We report the mean nearest-neighbour distance and surface energy of 15 films with (001) faces. The values were obtained from CHGNet 0.3.0 calculations in the chgnet package.

| crystal | crystal structure | film | mean nearest-neighbour distance (Å) | surface energy (J/m²) |
|---|---|---|---|---|
| Co3Ir2(001) | Immm | 6.5 Å | 2.427 | 2.2 |
| TiB(001) | Pnma | 9.1 Å | 2.025 | 2.1 |
| SiO2(001) | P4_12_12 | 10.7 Å | 1.599 | 1.9 |
| YCrO3(001) | Pnma | 7.8 Å | 2.041 | 1.1 |
| TaAlO4(001) | P2/c | 9.8 Å | 1.874 | 1.1 |
| ZrHfO4(001) | P2_1/c | 5.4 Å | 1.977 | 0.9 |
| Ti(001) | fcc | 14.2 Å | 2.831 | 0.8 |
| TiAl4(001) | Immm | 21.1 Å | 2.755 | 0.7 |
| WSi2(001) | I4/mmm | 11.8 Å | 2.581 | 0.6 |
| CrF2(001) | P2_1/c | 7.1 Å | 2.017 | 0.5 |
| GdP(001) | rock salt | 17.0 Å | 2.834 | 0.5 |
| CoS2(001) | Pa-3 | 5.4 Å | 2.178 | 0.5 |
| HfTe2(001) | Fd-3m | 11.3 Å | 2.836 | 0.1 |
| In(001) | I4/mmm | 18.3 Å | 3.228 | 0.1 |
| CsCl(001) | rock salt | 7.1 Å | 3.540 | 0.1 |

- In most cases, the crystals with the larger mean nearest-neighbour distance have the lower surface energy.
- Co3Ir2(001) and ZrHfO4(001) run against this tendency. Co3Ir2(001) has the larger mean nearest-neighbour distance of the two (2.427 Å against 1.977 Å), yet its surface energy is higher (2.2 J/m² against 0.9 J/m²).
- CsCl(001) shows the largest mean nearest-neighbour distance, 3.540 Å. At the other end, SiO2(001) has the smallest mean nearest-neighbour distance, 1.599 Å.
- A similar mean nearest-neighbour distance does not guarantee a similar surface energy. TiB(001) and CrF2(001) have a mean nearest-neighbour distance of 2.025 Å and 2.017 Å but a surface energy of 2.1 J/m² and 0.5 J/m².